The table covers 8 crystals of space group P-4m2. Each row gives the mean nearest-neighbour distance, density and band gap as calculated with PBE+D4 in CP2K.

\begin{tabular}{lrrr}
\hline
crystal & mean nearest-neighbour distance (Å) & density (g/cm³) & band gap (eV) \\
\hline
AlBN2 & 1.69 & 3.41 & 3.09 \\
GaAlN2 & 1.91 & 4.73 & 2.88 \\
Zn2TeS & 2.44 & 5.06 & 0.93 \\
AlBAs2 & 2.21 & 4.34 & 0.67 \\
CuAgBr2 & 2.66 & 5.82 & 0.63 \\
Ga2AsN & 2.14 & 5.69 & 0.00 \\
Hg2TeSe & 2.74 & 7.73 & 0.00 \\
GaInAs2 & 2.53 & 5.38 & 0.00 \\
\hline
\end{tabular}

- The 3 crystals that contain aluminium have a mean band gap of 2.21 eV, against 0.31 eV for the rest.
- There is a tendency for the band gap to be smaller where the density is higher.
- CuAgBr2 has a higher density than GaInAs2 (5.82 g/cm³ vs. 5.38 g/cm³), yet the band gap of CuAgBr2 is larger: 0.63 eV vs. 0.00 eV.

Band gaps calculated with PBE+D4 are usually smaller than measured ones.